Values of mean nearest-neighbour distance and density in crystals that contain arsenic

Below are calculated mean nearest-neighbour distance and density for 12 crystals that contain arsenic. The values come from PET-OMat-S calculations run in UPET. Mean atomic masses are taken from the chemical formula, not calculated.

| crystal | structure | mean nearest-neighbour distance (Å) | mean atomic mass (u) | density (g/cm³) |
|---|---|---|---|---|
| AlB2AsP2 | P3m1 | 2.0428 | 30.9 | 3.34 |
| TaNbSbAs2P | Cm | 2.6503 | 96.1 | 8.30 |
| Ga7Sb6As | R3m | 2.6447 | 92.4 | 5.27 |
| AlGa5As3P3 | Pmm2 | 2.4299 | 57.8 | 4.31 |
| In6Sb5As | P3m1 | 2.8219 | 114.4 | 5.37 |
| Ba3Mg2Hf3As10 | Amm2 | 2.7028 | 97.0 | 6.43 |
| AlGaAsP | P3m1 | 2.4207 | 50.7 | 3.78 |
| Li6CoAs2 | P-62m | 2.6545 | 27.8 | 3.13 |
| AlIn5As6 | Cm | 2.6102 | 87.6 | 5.09 |
| LiScAs2O7 | C2 | 1.7751 | 28.5 | 3.65 |
| VAs | NiAs type | 2.5048 | 62.9 | 6.81 |
| K2SnAs2S6 | P-3 | 2.4902 | 49.0 | 3.04 |

Across the table, mean atomic mass and mean nearest-neighbour distance largely rise together. Compare AlGa5As3P3 and Li6CoAs2: mean atomic mass 57.8 u and 27.8 u, mean nearest-neighbour distance 2.4299 Å and 2.6545 Å. Despite the higher mean atomic mass, AlGa5As3P3 has the smaller mean nearest-neighbour distance.